So far, 12 films that contain nitrogen have been calculated with PBE in the unnamed code, and their surface energy and density of states near the Fermi level are listed in the table.

```
crystal,crystal structure,film,surface energy (J/m²),DOS within 0.2 eV of the Fermi level (states/eV per atom)
Ti2CN(110),P4/mmm,6.4 Å,1.40,0.319
ZrTa2N3(10-10),P-62m,13.7 Å,2.78,0.366
TaNb2CN2(010),Imm2,4.4 Å,1.24,0.372
HfTi3CN3(11-20),R3m,7.7 Å,2.77,0.397
TaMoCN(11-20),P3m1,5.9 Å,2.40,0.426
Nb3CN2(11-20),P-6m2,9.0 Å,2.71,0.519
Zr3HfNb2C3N3(10-10),P31m,4.8 Å,2.74,0.567
TaNb5N6(10-10),P-62m,8.9 Å,2.85,0.574
HfNbN2(010),C2/m,4.6 Å,2.35,0.728
HfW5N6(10-10),P-31m,4.3 Å,2.42,0.762
Ta6C2N(11-20),P312,5.4 Å,3.39,0.830
AlFe6AsN2(100),I-42m,10.4 Å,1.71,0.869
```

In this table, density of states near the Fermi level and surface energy show no clear relation to each other. Taking the 7 crystals that contain carbon separately, their mean density of states near the Fermi level is 0.490 states/eV per atom, and that of the others 0.660 states/eV per atom. The density of states near the Fermi level of ZrTa2N3(10-10) (0.366 states/eV per atom) is close to that of TaNb2CN2(010) (0.372 states/eV per atom), but the surface energy is not: 2.78 J/m² compared with 1.24 J/m². Among these crystals, AlFe6AsN2(100) has the highest density of states near the Fermi level (0.869 states/eV per atom) and Ti2CN(110) the lowest (0.319 states/eV per atom).